Calculated ionisation energy, band gap and electron affinity for films with (11-20) faces

For 16 films with (11-20) faces I computed the ionisation energy, band gap and electron affinity using PW91 as implemented in GPAW. The values are collected below. I used structures relaxed with PBEsol as input for these calculations.

| crystal | crystal structure | film | ionisation energy (eV) | band gap (eV) | electron affinity (eV) |
|---|---|---|---|---|---|
| AlGaO3(11-20) | R-3 | 7.3 Å | 7.147 | 2.290 | 4.9 |
| GaAlAs2(11-20) | R3m | 6.0 Å | 5.114 | 0.265 | 4.8 |
| Ga2AsP(11-20) | R3m | 5.9 Å | 5.152 | 0.307 | 4.8 |
| Al2AsP(11-20) | R3m | 9.9 Å | 5.404 | 0.874 | 4.5 |
| GeTe(11-20) | R3m | 8.3 Å | 4.647 | 0.578 | 4.1 |
| In3As2P(11-20) | P3m1 | 8.5 Å | 5.037 | 0.992 | 4.0 |
| AlInP2(11-20) | P3m1 | 18.0 Å | 5.292 | 1.315 | 4.0 |
| Ga2InAs2P(11-20) | P3m1 | 8.1 Å | 5.117 | 1.146 | 4.0 |
| MgTiNi2Bi2(11-20) | R3m | 4.3 Å | 4.154 | 0.286 | 3.9 |
| GaInAsP(11-20) | P3m1 | 4.1 Å | 5.462 | 1.894 | 3.6 |
| TiSiC2(11-20) | P3m1 | 9.7 Å | 4.285 | 0.955 | 3.3 |
| MgZnNF(11-20) | P-6m2 | 3.5 Å | 5.246 | 2.484 | 2.8 |
| LiTaO3(11-20) | R3c | 5.1 Å | 6.340 | 3.788 | 2.6 |
| ScGaN2(11-20) | P3m1 | 10.1 Å | 4.426 | 1.954 | 2.5 |
| AlBN2(11-20) | P3m1 | 8.6 Å | 5.165 | 2.750 | 2.4 |
| BeO(11-20) | wurtzite | 8.1 Å | 7.378 | 5.968 | 1.4 |

Crystals with a larger electron affinity mostly have a smaller band gap, though not without exceptions. An exception I find is AlGaO3(11-20), whose electron affinity (4.9 eV) is larger than that of MgTiNi2Bi2(11-20) (3.9 eV) while its band gap (2.290 eV) is larger than that of MgTiNi2Bi2(11-20) (0.286 eV). For the 3 entries that contain nitrogen, the mean electron affinity comes to 2.6 eV, compared with 3.8 eV for all others. Of all entries, AlGaO3(11-20) comes out with the largest electron affinity (4.9 eV), while BeO(11-20) has the smallest (1.4 eV).